For 15 crystals of three elements we compute the density of states near the Fermi level and maximum atomic spin moment with r2SCAN+SOC, using VASP 6.6.1, and collect the results in the table below. The crystal structures used here come from an earlier relaxation with PBEsol.

| crystal | DOS within 0.2 eV of the Fermi level (states/eV per atom) | max. spin moment of an atom (μB) |
|---|---|---|
| Gd2CuO4 (I4/mmm) | 0.1 | 6.7 |
| GaFe3Co4 (P4/mmm) | 0.2 | 3.0 |
| VCuO2 (P6_3/mmc) | 0.4 | 1.6 |
| VSnO2 (R-3m) | 0.4 | 1.8 |
| VPbO2 (R-3m) | 0.6 | 1.7 |
| Fe2CoGe (F-43m) | 0.6 | 2.8 |
| FeNiPt2 (P2/m) | 0.7 | 3.2 |
| FeCo2Ni (P2/m) | 0.7 | 2.9 |
| FeNiPd2 (P2/m) | 0.7 | 3.3 |
| GaCo4Ni3 (P4/mmm) | 0.8 | 1.8 |
| LaMnGe (P4/nmm) | 0.9 | 3.5 |
| Pr2SO2 (P-3m1) | 1.0 | 1.8 |
| Pr2SeO2 (P-3m1) | 1.1 | 1.8 |
| Pr2TeO2 (P-3m1) | 1.2 | 1.9 |
| Mn2FeNi (P2/m) | 1.2 | 2.8 |

We find no clear connection between the maximum atomic spin moment and the density of states near the Fermi level of these crystals. For the maximum atomic spin moment, Gd2CuO4 marks the upper end of the table at 6.7 μB, and VCuO2 marks the lower end at 1.6 μB.